### Calculated electron affinity and ionisation energy of sheets that contain platinum

For 6 sheets that contain platinum, the electron affinity and ionisation energy were calculated with HSEsol, using VASP. The results are given in the table below. Prior to the calculations, each crystal structure had been relaxed with PBE.

<table>
<tr><th>crystal</th><th>electron affinity (eV)</th><th>ionisation energy (eV)</th></tr>
<tr><td>ZrTiPt2S8</td><td>5.163</td><td>6.51</td></tr>
<tr><td>PtTe2</td><td>4.079</td><td>5.21</td></tr>
<tr><td>ZrPtSe4</td><td>4.565</td><td>6.04</td></tr>
<tr><td>MnPtSe2S2</td><td>5.439</td><td>6.04</td></tr>
<tr><td>HfPtSe4</td><td>4.495</td><td>6.06</td></tr>
<tr><td>PtS2</td><td>4.471</td><td>7.03</td></tr>
</table>

No clear connection between the electron affinity and the ionisation energy can be seen among these crystals. Of all crystals listed, PtS2 has the highest ionisation energy (7.03 eV), while PtTe2 has the lowest (5.21 eV). Among the crystals listed, 3 contain sulfur. Their mean ionisation energy is 6.53 eV, compared with 5.77 eV for the rest.